Listed below are the maximum gap near the Fermi level and maximum atomic spin moment of 9 point defects in crystals that contain germanium, as obtained from calculations at the PBE level with Quantum ESPRESSO. The calculations were performed on structures that had been relaxed with PBEsol beforehand.

| crystal | crystal structure | defect | max. gap near the Fermi level (eV) | max. spin moment of an atom (μB) |
|---|---|---|---|---|
| Si2GeN4 | Cc | N vacancy (site 1 of 4), cell of 27 atoms | 1.066 | 0.06 |
| MgGeN2 | R3m | C-doped, cell of 28 atoms | 0.732 | 0.11 |
| SiGe3O8 | C2 | 12.5% Cl | 1.462 | 0.12 |
| ZnGeO3 | R3c | Zn-on-Ge antisite, cell of 40 atoms | 1.969 | 0.13 |
| ZrHfGe2O8 | I-4 | Bi-doped, cell of 24 atoms | 2.309 | 0.14 |
| SiGeS4 | I-4 | As-doped, cell of 30 atoms | 0.835 | 0.30 |
| HfZn2GeO6 | R3 | Nb-doped, cell of 40 atoms | 3.168 | 0.40 |
| Hf2SiGeO8 | I-4m2 | 12.5% N | 3.093 | 0.51 |
| Zr2SiGeO8 | I-4 | Zr vacancy (site 2 of 2), cell of 23 atoms | 3.217 | 0.59 |

Of all entries, the Zr vacancy in Zr2SiGeO8 has the largest maximum atomic spin moment and the N vacancy in Si2GeN4 the smallest maximum atomic spin moment, at 0.59 μB and 0.06 μB respectively. Crystals with a larger maximum gap near the Fermi level tend to have a larger maximum atomic spin moment as well, although the trend is not without exceptions. SiGe3O8 with 12.5% Cl and As-doped SiGeS4 go against this tendency. SiGe3O8 with 12.5% Cl has the larger maximum gap near the Fermi level of the two (1.462 eV against 0.835 eV). Yet its maximum atomic spin moment is smaller: 0.12 μB against 0.30 μB.